### Ionisation energy and band gap of films with (100) faces

Here are the calculated ionisation energy and band gap of 10 films with (100) faces. Method: LDA, run in CP2K. The structures were relaxed beforehand with PBEsol.

```json
[
  {"crystal": "Cs2S3(100)", "crystal structure": "Cmc2_1", "film": "7.6 Å", "ionisation energy (eV)": 4.26, "band gap (eV)": 1.55},
  {"crystal": "SiGe4(100)", "crystal structure": "C2/m", "film": "5.7 Å, H-capped", "ionisation energy (eV)": 4.80, "band gap (eV)": 1.64},
  {"crystal": "Al5As4P(100)", "crystal structure": "I-4", "film": "8.9 Å", "ionisation energy (eV)": 4.88, "band gap (eV)": 0.22},
  {"crystal": "Al3In2As5(100)", "crystal structure": "Imm2", "film": "8.3 Å", "ionisation energy (eV)": 5.30, "band gap (eV)": 1.14},
  {"crystal": "Si9C(100)", "crystal structure": "Imm2", "film": "3.7 Å", "ionisation energy (eV)": 5.30, "band gap (eV)": 0.76},
  {"crystal": "InAlN2(100)", "crystal structure": "Pmn2_1", "film": "4.9 Å", "ionisation energy (eV)": 5.49, "band gap (eV)": 0.73},
  {"crystal": "NaN3(100)", "crystal structure": "C2/m", "film": "14.8 Å", "ionisation energy (eV)": 5.77, "band gap (eV)": 4.01},
  {"crystal": "GaAlN2(100)", "crystal structure": "Pmn2_1", "film": "6.3 Å", "ionisation energy (eV)": 6.16, "band gap (eV)": 2.32},
  {"crystal": "KLaTi2O6(100)", "crystal structure": "I-42m", "film": "8.2 Å", "ionisation energy (eV)": 6.41, "band gap (eV)": 2.27},
  {"crystal": "Zn2GaPN4(100)", "crystal structure": "I-4", "film": "8.9 Å", "ionisation energy (eV)": 6.52, "band gap (eV)": 0.72}
]
```

In band gap, Al5As4P(100) sits at the bottom with 0.22 eV. NaN3(100) sits at the top with 4.01 eV. Knowing the band gap of a crystal here does not tell much about its ionisation energy.